# Computed Drude plasma energy, shear modulus and elastic constant C11 for crystals of space group Pm-3m

This table covers 15 crystals of space group Pm-3m. For each it gives Drude plasma energy, shear modulus and elastic constant C11, as calculated with PBE using VASP 6.6.1.

| crystal | Drude plasma energy (eV) | shear modulus (GPa) | C11 (GPa) |
|---|---|---|---|
| Bi | 10.834 | 16.8 | 119 |
| Ca3GeAs | 2.166 | 18.9 | 78 |
| Ca3GeP | 2.289 | 21.9 | 83 |
| Ca3GeN | 2.798 | 37.7 | 98 |
| La3PbC | 2.784 | 40.1 | 124 |
| Sc3TlB | 2.627 | 54.7 | 161 |
| Sc3InB | 2.568 | 54.9 | 161 |
| MgNi3C | 3.279 | 58.0 | 316 |
| Y3PbC | 3.143 | 59.3 | 168 |
| ZnNi3C | 3.503 | 60.1 | 349 |
| CdNi3C | 3.320 | 62.9 | 306 |
| Sc3PbC | 2.852 | 76.4 | 209 |
| Fe3PdN | 3.771 | 84.1 | 324 |
| Sc3AlN | 2.991 | 86.0 | 226 |
| ScRh3B | 3.667 | 98.6 | 391 |

The Drude plasma energy is highest for Bi (10.834 eV) and lowest for Ca3GeAs (2.166 eV). Crystals with a higher elastic constant C11 mostly have a higher Drude plasma energy too.

One exception is Sc3AlN against Bi. Sc3AlN has the higher elastic constant C11 (226 GPa against 119 GPa), but its Drude plasma energy is lower: 2.991 eV against 10.834 eV. The Drude plasma energy shows no steady trend along Sc3PbC 2.852 eV, Y3PbC 3.143 eV, La3PbC 2.784 eV, where one element moves down its group.